## Calculated entropy at 298 K, linear thermal expansion coefficient at 300 K, mean nearest-neighbour distance and heat capacity at 300 K of crystals that contain scandium

The table lists the entropy at 298 K, linear thermal expansion coefficient at 300 K, mean nearest-neighbour distance and heat capacity at 300 K of 6 crystals that contain scandium. All values were calculated with PBEsol in VASP.

| crystal | structure | entropy at 298 K (J/(K·mol of atoms)) | linear thermal expansion at 300 K (×10⁻⁶/K) | mean nearest-neighbour distance (Å) | isobaric heat capacity at 300 K (J/(K·mol of atoms)) |
|---|---|---|---|---|---|
| YSc3B8 | P6/mmm | 12.21 | 6 | 2.05 | 17 |
| ScHfN2 | P4/mmm | 17.42 | 6 | 2.23 | 19 |
| LiScAl6 | Fm-3m | 24.28 | 15 | 2.86 | 23 |
| ScAl3Ir4 | Im-3m | 27.71 | 8 | 2.63 | 23 |
| ScAg2 | I4/mmm | 37.88 | 13 | 2.88 | 25 |
| ScGaAg2 | Heusler | 41.99 | 18 | 2.81 | 25 |

The mean nearest-neighbour distance tends to follow the heat capacity at 300 K. When the heat capacity at 300 K is higher, the mean nearest-neighbour distance is mostly larger. ScGaAg2 and LiScAl6 go against this trend. ScGaAg2 has the higher heat capacity at 300 K of the two, 25 J/(K·mol of atoms) against 23 J/(K·mol of atoms). Yet its mean nearest-neighbour distance is smaller: 2.81 Å against 2.86 Å. Of all crystals here, ScAg2 has the largest mean nearest-neighbour distance, with 2.88 Å. At the other end is YSc3B8, with 2.05 Å.